**Change in volume per atom, distance to the site's neighbours and maximum gap near the Fermi level of gold-doped crystals**

GPAW 26.7.0 calculations with r2SCAN gave the change in volume per atom, distance to the site's neighbours and maximum gap near the Fermi level of the 7 gold-doped crystals in the table.

| crystal | crystal structure | defect | change in volume (%) | mean distance to neighbours (Å) | max. gap near the Fermi level (eV) |
|---|---|---|---|---|---|
| Cu2HgGeS4 | I-42m | Au-doped, cell of 32 atoms | -0.9 | 2.4984 | 0.4 |
| MgZnGeO4 | Imma | Au-doped, cell of 28 atoms | 3.6 | 2.2766 | 0.5 |
| Mg2Pb4SeS5 | P3m1 | Au-doped, cell of 36 atoms | -1.3 | 2.9501 | 1.0 |
| CaMg3H8 | Immm | Au-doped, cell of 24 atoms | 2.3 | 1.9189 | 0.8 |
| AlCuO2 | R-3m | Au-doped, cell of 28 atoms | 5.5 | 2.1867 | 1.1 |
| CdGeP2 | I-42d | Au-doped, cell of 32 atoms | -0.9 | 2.4552 | 1.0 |
| SrZn2P2 | P-3m1 | Au-doped, cell of 30 atoms | 0.6 | 2.5799 | 0.9 |

No crystal in the table exceeds Au-doped AlCuO2 in change in volume per atom (5.5 %), and none falls below Au-doped Mg2Pb4SeS5 (-1.3 %). On the whole, the change in volume per atom is smaller for crystals whose distance to the site's neighbours is larger. An exception: Au-doped SrZn2P2 has a larger distance to the site's neighbours than Au-doped CdGeP2 (2.5799 Å against 2.4552 Å), yet its change in volume per atom is larger (0.6 % against -0.9 %).